Calculated lattice parameter a and density for crystals of space group Fm-3m that contain silver

The table lists the lattice parameter a and density of 7 crystals of space group Fm-3m that contain silver. All values were calculated with LDA in VASP 6.6.1.

```
crystal    a (Å)  density (g/cm³)
Li3Ag      6.233              3.5
AlAg3      6.319              9.2
Ag3Sn      6.568             10.4
Mn6GaAgN2  7.429              8.7
LiAg7      7.960             10.0
Cs2YAgF6   8.973              5.3
Cs2AgBiF6  9.119              6.1
```

No clear tendency links the lattice parameter a to the density in these data. Compare Li3Ag and AlAg3. Their lattice parameter a is close (6.233 Å, 6.319 Å). Their density clearly differs (3.5 g/cm³, 9.2 g/cm³).